Using the unnamed code and r2SCAN, the defect formation energy, outward shift of the neighbours and maximum shift of a host atom were calculated for 7 tantalum vacancies in crystals that contain phosphorus, as listed in the table below.

```
crystal     crystal structure                                               defect  defect formation energy (eV)  mean outward shift of neighbours (Å)  max. shift of a host atom (Å)
Ta2BP                    R-3m                         Ta vacancy, cell of 27 atoms                         3.860                                 0.026                          0.114
Ta2Mo2AsP3                 Cm           Ta vacancy (site 1 of 2), cell of 23 atoms                         2.718                                -0.093                          0.131
Ta4As3P                    C2           Ta vacancy (site 2 of 3), cell of 31 atoms                         3.386                                -0.045                          0.110
TaNbP2                     Cm           Ta vacancy (site 1 of 3), cell of 35 atoms                         4.593                                -0.015                          0.073
Ta2AsP                   Imm2  Ta vacancy (next to 4 As and 2 P), cell of 35 atoms                         3.719                                -0.053                          0.072
TaNbAsP                  Imm2                         Ta vacancy, cell of 35 atoms                         4.022                                -0.013                          0.091
Ta2WMoP4                 Amm2           Ta vacancy (site 1 of 2), cell of 23 atoms                         3.495                                -0.063                          0.081
```

A higher defect formation energy tends to come with a larger outward shift of the neighbours in this table. The Ta vacancy in TaNbP2 does not fit this tendency. Its defect formation energy is higher than that of the Ta vacancy in Ta2BP (4.593 eV against 3.860 eV), yet its outward shift of the neighbours is smaller (-0.015 Å against 0.026 Å). The highest defect formation energy belongs to the Ta vacancy in TaNbP2, and the lowest to the Ta vacancy in Ta2Mo2AsP3. All defects here are neutral. Their energies refer to atoms exchanged with the pure elements.